## Results for crystals that contain boron: maximum zone-centre phonon frequency without LO shift and formation energy

We calculate the maximum zone-centre phonon frequency without LO shift and formation energy of 9 crystals that contain boron with PBEsol, using VASP 6.6.1, and collect the results in the table below.

```
crystal,structure,"max. phonon at Γ, no LO shift (cm⁻¹)",formation energy (eV/atom)
NbBO4,I4_1/amd,976,-2.72
VBO3,R-3c,1181,-2.39
KZn2BO3F2,R32,1267,-2.18
AlBN2,Pmc2_1,1008,-1.20
Al2GaB3N6,P3m1,1205,-0.92
ScBN2,P-4m2,785,-0.83
CoB,NiAs type,768,-0.35
AlGaBP3,P3m1,705,-0.23
BSi2As,I-42d,743,-0.06
```

The formation energy spans from −2.72 eV/atom for NbBO4 to −0.06 eV/atom for BSi2As. The table shows a tendency for the formation energy to decrease as the maximum zone-centre phonon frequency without LO shift increases. A comparison of Al2GaB3N6 and NbBO4 runs against this tendency. Al2GaB3N6 has the higher maximum zone-centre phonon frequency without LO shift of the two (1205 cm⁻¹ against 976 cm⁻¹), while its formation energy (−0.92 eV/atom) is higher than that of NbBO4 (−2.72 eV/atom). Averaging over the 3 crystals that contain oxygen, we obtain a formation energy of −2.43 eV/atom. The remaining crystals average −0.60 eV/atom.